## Effective electron mass and minimum direct gap of crystals that contain indium

Using PBEsol in VASP, we calculated the effective electron mass and minimum direct gap of 8 crystals that contain indium, and the results are listed below. The geometries come from an earlier relaxation with LDA. Unlike the other columns, the mean atomic mass comes straight from the formula rather than from the calculations.

```
crystal        structure  electron mass (mₑ)  minimum direct gap (eV)  mean atomic mass (u)
ZrHfIn4Si2O14         Cm                0.42                     2.92                    46
YSc2In2N5           Imm2                0.27                     0.92                    48
ScInCdO4             R3m                0.25                     1.35                    48
In4SeS5               C2                0.07                     0.48                    70
AlGaInAs3           P3m1                0.04                     0.31                    73
InPb2SbO6         P4/mmm                0.33                     1.73                    75
In4AsP3             Amm2                0.04                     0.42                    78
Cs2In2Br3F3          R3m                0.60                     2.82                    79
```

In most cases, the crystals with a larger minimum direct gap also show a larger effective electron mass. Exceptions exist. Take ZrHfIn4Si2O14: its minimum direct gap, 2.92 eV, is larger than that of Cs2In2Br3F3, 2.82 eV. Yet its effective electron mass, 0.42 mₑ, is smaller than that of Cs2In2Br3F3, 0.60 mₑ.